A table of band gap, effective hole mass and effective electron mass for crystals of space group R3m

The table below lists the band gap, effective hole mass and effective electron mass of 11 crystals of space group R3m, all calculated with PW91 in SIESTA 5.4.2. The geometries come from an earlier relaxation with PBE.

\begin{tabular}{lrrr}
\hline
crystal & band gap (eV) & hole mass (mₑ) & electron mass (mₑ) \\
\hline
Ga4As3P & 0.482 & 0.1 & 0.032 \\
Ga5As2P3 & 0.947 & 0.1 & 0.068 \\
Tl3SbTe3 & 0.568 & 0.8 & 0.193 \\
AlInCdO4 & 0.917 & 3.0 & 0.206 \\
ZnSiN2 & 0.702 & 0.6 & 0.212 \\
Al3GaInN5 & 1.321 & 0.7 & 0.228 \\
Pb2SeS & 0.832 & 0.6 & 0.609 \\
CdPbS2 & 1.180 & 1.0 & 0.731 \\
AlAsO3 & 3.726 & 1.4 & 0.756 \\
Mn2ZnCdTe4 & 0.479 & 0.2 & 0.818 \\
Li2V3MnO8 & 0.309 & 2.4 & 1.701 \\
\hline
\end{tabular}

The table spans band gap values from 0.309 eV for Li2V3MnO8 up to 3.726 eV for AlAsO3. In this table, band gap and effective hole mass show no clear relation to each other. The 3 crystals that contain aluminium have a mean band gap of 1.988 eV. The rest average 0.687 eV.